Volume per atom, maximum atomic spin moment and band gap on the k-point mesh computed for crystals of space group C2

For 15 crystals of space group C2, the table reports volume per atom, maximum atomic spin moment and band gap on the k-point mesh as obtained from calculations with PBE+U. These calculations were carried out in VASP 6.6.1. Zero stands for any gap under 0.1 eV.

| crystal | volume per atom (Å³) | max. spin moment of an atom (μB) | gap on the k-point mesh (eV) |
|---|---|---|---|
| Li3Mn2Ni5O12 | 9.5 | 3.2 | 0.3 |
| BaVFeF7 | 14.2 | 3.8 | 2.2 |
| Sr3Ta2CoO9 | 13.2 | 2.7 | 2.2 |
| SrNi2Bi2O7 | 17.0 | 2.0 | 1.7 |
| Li5Mn5Co2O12 | 9.5 | 4.5 | 0.7 |
| Sr2Ca2Mn9O17 | 12.8 | 4.4 | 0.0 |
| V4Ni3O6F6 | 13.3 | 1.9 | 1.5 |
| La4V6O19 | 12.3 | 1.0 | 0.2 |
| V4Co2O9F3 | 11.1 | 2.7 | 1.1 |
| Ba6Gd2Al4O15 | 16.3 | 6.8 | 4.0 |
| V3GeO8 | 9.6 | 1.2 | 0.7 |
| Fe5SbO8 | 12.1 | 4.3 | 1.3 |
| Li4MnTeO6 | 10.1 | 4.6 | 1.7 |
| Mn9ZnCo2O16 | 11.4 | 4.5 | 1.2 |
| BaFeCoF7 | 13.9 | 4.4 | 2.2 |

Of the crystals listed, Ba6Gd2Al4O15 has the largest band gap on the k-point mesh, at 4.0 eV. The smallest band gap on the k-point mesh belongs to Sr2Ca2Mn9O17, at 0.0 eV. Where the volume per atom is larger, the band gap on the k-point mesh is usually larger as well. A counterexample is found in Sr2Ca2Mn9O17 and Li4MnTeO6. With 12.8 Å³ against 10.1 Å³, Sr2Ca2Mn9O17 has the larger volume per atom. With 0.0 eV against 1.7 eV, its band gap on the k-point mesh is still smaller than that of Li4MnTeO6. Another exception involves La4V6O19 and V4Co2O9F3. Here La4V6O19 has a larger volume per atom, 12.3 Å³ versus 11.1 Å³. Its band gap on the k-point mesh of 0.2 eV is still smaller than the 1.1 eV of V4Co2O9F3. Crystals that contain barium number 3 in this table. Their mean band gap on the k-point mesh is 2.8 eV, compared with 1.1 eV for the others. Calculations of this kind do not show whether all of these crystals can be made. Some of them exist only on paper.